Computed bulk modulus and volume per atom for crystals that contain selenium

All entries in the table come from PBE+D3(BJ) calculations in GPAW 26.7.0 and give the bulk modulus and volume per atom of 13 crystals that contain selenium.

| crystal | bulk modulus (GPa) | volume per atom (Å³) |
|---|---|---|
| GaIn3TeSe3 (P3m1) | 27 | 29.392 |
| GaInTeSe (P-6m2) | 28 | 29.618 |
| Ga4Te2SeS (P3m1) | 30 | 26.475 |
| Ga2SeS (P3m1) | 33 | 23.229 |
| Hf4TeSe6S (P3m1) | 35 | 24.715 |
| ZrHf2Se6 (P-31m) | 37 | 24.250 |
| HfPtSe4 (P2/m) | 39 | 22.397 |
| WMoTe2Se2 (P-6m2) | 53 | 21.809 |
| WMoSe2S2 (P-6m2) | 61 | 18.484 |
| AuSe3 (P4/mmm) | 64 | 21.534 |
| CdSe (rock salt) | 70 | 22.483 |
| PtTeSe (P3m1) | 76 | 21.670 |
| RuSe2 (Pa-3) | 153 | 17.425 |

Of all entries, RuSe2 has the highest bulk modulus, at 153 GPa, and GaIn3TeSe3 the lowest bulk modulus, at 27 GPa. A higher bulk modulus mostly goes with a smaller volume per atom, though not in every case. CdSe runs against this trend: its bulk modulus is higher than that of WMoTe2Se2 (70 GPa against 53 GPa), yet its volume per atom is larger (22.483 Å³ against 21.809 Å³). A further departure occurs for PtTeSe and WMoSe2S2: although PtTeSe has a higher bulk modulus (76 GPa versus 61 GPa), its volume per atom (21.670 Å³) is larger than that of WMoSe2S2 (18.484 Å³). The 4 crystals that contain gallium have a mean bulk modulus of 30 GPa, the others one of 65 GPa.

Whether each of these crystals can actually be made is not settled by such calculations, and some are known only in theory.